This table contains 17 crystals that contain gold together with their basal-plane Drude plasma energy, formation energy and phonon-limited resistivity at 300 K. None of the values were taken from elsewhere, since I calculated all of them with r2SCAN in the unnamed code.

```
crystal	structure	basal-plane Drude plasma energy (eV)	formation energy (eV/atom)	resistivity from phonons at 300 K (μΩ cm)
Y3Zn2Au	P4/mmm	4.0	-0.59	45.20
BaAl2AuGe	I4mm	4.5	-0.61	26.77
TiAu	P4/nmm	4.5	-0.48	16.12
ZrAu	P4/nmm	4.7	-0.61	15.78
CoAuSn4	P4/mmm	4.9	0.02	18.61
BaIn2AuGe	I4mm	5.0	-0.60	22.62
SrCuAuGe2	I-4m2	5.1	-0.45	17.30
InNiAu2	I-4m2	5.7	-0.07	11.85
Al3AuRu2	P4/mmm	5.7	-0.70	6.60
BaAuSi2Ge	I4mm	5.9	-0.40	20.86
InNiAu2	P4/mmm	6.4	-0.07	18.46
NiAuSn2	P-3m1	7.0	-0.20	10.71
InAu2Pd	P4/mmm	7.1	-0.31	13.30
In2Cu2Au	P3m1	7.4	-0.11	8.16
In4CuAu	P4/mmm	7.5	-0.19	7.01
In3Au2	P-3m1	7.8	-0.23	15.72
InNiAuSn	P3m1	7.8	-0.21	8.87
```

The basal-plane Drude plasma energy and the phonon-limited resistivity at 300 K mostly move in opposite directions: when the basal-plane Drude plasma energy is higher, the phonon-limited resistivity at 300 K is usually lower. I noticed at least one case that does not fit. With 7.8 eV, the basal-plane Drude plasma energy of In3Au2 is higher than the 5.7 eV of Al3AuRu2, but the phonon-limited resistivity at 300 K of In3Au2 is higher, at 15.72 μΩ cm against 6.60 μΩ cm. For the 8 crystals that contain indium, I got a mean basal-plane Drude plasma energy of 6.8 eV, compared with 5.1 eV for all other crystals in the table.